### Change in volume per atom, maximum atomic spin moment and density of states near the Fermi level in a set of point defects in crystals that contain aluminium

We calculated the change in volume per atom, maximum atomic spin moment and density of states near the Fermi level of 6 point defects in crystals that contain aluminium with r2SCAN, using VASP 6.6.1. The results are summarized in the table.

| crystal | crystal structure | defect | change in volume (%) | max. spin moment of an atom (μB) | DOS within 0.4 eV of the Fermi level (states/eV per atom) |
|---|---|---|---|---|---|
| Al2CoRh | P4/mmm | 12.5% Pd | 0.46 | 0.8 | 0.3 |
| TiAlCo2 | Heusler | Sn-doped, cell of 32 atoms | 1.86 | 1.0 | 0.3 |
| BaAl9Fe2 | P6/mmm | Mn-doped, cell of 24 atoms | 1.68 | 2.4 | 0.4 |
| TiAlCu2 | Heusler | 12.5% V | -0.27 | 2.1 | 0.4 |
| AlRu | CsCl type | 12.5% Gd | 7.70 | 6.9 | 0.5 |
| AlFe3 | Fm-3m | 25% Pb | 5.33 | 2.7 | 0.7 |

Crystals with a higher density of states near the Fermi level tend to have a larger maximum atomic spin moment as well. Compare AlFe3 with 25% Pb with AlRu with 12.5% Gd: the density of states near the Fermi level is 0.7 states/eV per atom for AlFe3 with 25% Pb and 0.5 states/eV per atom for AlRu with 12.5% Gd, so AlFe3 with 25% Pb has the higher density of states near the Fermi level. Its maximum atomic spin moment, however, is smaller, 2.7 μB against 6.9 μB. Of all entries, Al2CoRh with 12.5% Pd shows the smallest maximum atomic spin moment, 0.8 μB, while AlRu with 12.5% Gd shows the largest, 6.9 μB.